## Table of lattice parameter c, density and mean nearest-neighbour distance for crystals of the NiAs type that contain tellurium

I calculated the lattice parameter c, density and mean nearest-neighbour distance of 14 crystals of the NiAs type that contain tellurium with PET-MAD-S 1.6, using UPET, and collected the results in the table below. The column with the mean atomic mass comes from the formulas, not from the calculations.

```
crystal  c (Å)  mean atomic mass (u)  density (g/cm³)  mean nearest-neighbour distance (Å)
RhTe     5.712                   115              9.5                                2.731
PdTe     5.758                   117              8.9                                2.816
BeTe     6.050                    68              5.8                                2.694
ZnTe     6.653                    96              6.7                                2.881
ScTe     6.849                    86              5.6                                2.953
MgTe     6.883                    76              4.8                                2.974
GaTe     7.066                    99              6.5                                2.941
CdTe     7.147                   120              7.0                                3.058
TiTe     7.211                    88              6.8                                2.795
HgTe     7.397                   164              9.4                                3.071
NbTe     7.541                   110              8.5                                2.821
YTe      7.554                   108              6.0                                3.104
PbTe     7.861                   167              7.8                                3.288
LaTe     7.988                   133              6.3                                3.277
```

On the whole, a larger mean nearest-neighbour distance goes with a larger lattice parameter c in this table. Compare ScTe with TiTe. With 2.953 Å against 2.795 Å, ScTe has a larger mean nearest-neighbour distance, yet its lattice parameter c of 6.849 Å is smaller than the 7.211 Å of TiTe. PdTe and NbTe show how far apart the lattice parameter c can be at nearly equal mean nearest-neighbour distance: 2.816 Å and 2.821 Å for the mean nearest-neighbour distance, 5.758 Å and 7.541 Å for the lattice parameter c. The lattice parameter c ranges from 5.712 Å for RhTe up to 7.988 Å for LaTe. Replacing one element by the next one down its group raises the lattice parameter c each time: ZnTe 6.653 Å, CdTe 7.147 Å, HgTe 7.397 Å.